Listed below are the reflectance at 589 nm and median optical transition energy of 14 crystals of three elements. All values were obtained from calculations with SCAN in VASP 6.6.1.

| crystal | structure | reflectance at 589 nm (%) | median optical transition energy (eV) |
|---|---|---|---|
| MgSiO3 | Cmcm | 7.65 | 14.44 |
| Ca2GeO4 | I4/mmm | 10.46 | 9.83 |
| LaAlO3 | R-3c | 12.71 | 9.73 |
| Ba2SnO4 | I4/mmm | 11.85 | 8.99 |
| ScB3N4 | P-43m | 18.79 | 8.88 |
| Ba3SnO4 | Amm2 | 16.48 | 7.02 |
| Ba3PbO4 | Amm2 | 17.07 | 6.55 |
| LiNbO3 | P4mm | 14.96 | 6.47 |
| ScB3N4 | Amm2 | 19.26 | 6.21 |
| AgGaS2 | I-42d | 22.46 | 6.00 |
| NaNbO3 | P4mm | 17.01 | 5.78 |
| AgNbO3 | P4mm | 22.72 | 5.77 |
| MgSiAs2 | I-42d | 31.27 | 4.53 |
| CdSiAs2 | I-42d | 41.22 | 3.76 |

The highest reflectance at 589 nm in the table is found for CdSiAs2 (41.22 %), the lowest for MgSiO3 (7.65 %). Crystals with a higher median optical transition energy mostly have a lower reflectance at 589 nm. ScB3N4 (P-43m) and LiNbO3 run against this tendency. Although ScB3N4 (P-43m) has the higher median optical transition energy (8.88 eV, compared with 6.47 eV for LiNbO3), its reflectance at 589 nm of 18.79 % is higher than the 14.96 % of LiNbO3. ScB3N4 (Amm2) and NaNbO3 constitute a further counterexample. The higher median optical transition energy is obtained for ScB3N4 (Amm2), at 6.21 eV compared with 5.78 eV for NaNbO3. Nevertheless, the reflectance at 589 nm of ScB3N4 (Amm2) (19.26 %) is higher than the 17.01 % calculated for NaNbO3.